# Table of minimum optical phonon frequency, lattice parameter a and density for crystals with the half-Heusler structure

The table below gives the minimum optical phonon frequency, lattice parameter a and density of 8 crystals with the half-Heusler structure, calculated with MACE-MPA-0+D3(BJ) in MACE. The mean atomic mass is simply derived from the formula and is not a calculated result.

| crystal | min. optical phonon at Γ (cm⁻¹) | a (Å) | mean atomic mass (u) | density (g/cm³) |
|---|---|---|---|---|
| BaIBr | 82.8 | 7.9772 | 114.7 | 4.50 |
| VFeSb | 198.8 | 5.7291 | 76.2 | 8.07 |
| NbFeSb | 198.1 | 5.8552 | 90.2 | 8.95 |
| TiNiSi | 257.1 | 5.5043 | 44.9 | 5.36 |
| YPtBi | 120.6 | 6.6545 | 164.3 | 11.11 |
| TaFeSb | 131.3 | 5.8604 | 119.5 | 11.83 |
| HfNiGe | 190.0 | 5.8034 | 103.3 | 10.53 |
| LuNiBi | 135.9 | 6.3266 | 147.5 | 11.61 |

The minimum optical phonon frequency and the lattice parameter a tend to move in opposite directions: crystals with a higher minimum optical phonon frequency mostly show a smaller lattice parameter a. An exception can be seen in NbFeSb, whose minimum optical phonon frequency (198.1 cm⁻¹) is higher than that of HfNiGe (190.0 cm⁻¹), while its lattice parameter a (5.8552 Å) is larger than that of HfNiGe (5.8034 Å). In the series VFeSb 198.8 cm⁻¹, NbFeSb 198.1 cm⁻¹, TaFeSb 131.3 cm⁻¹, where only one element changes down a group of the periodic table, the minimum optical phonon frequency falls at each step.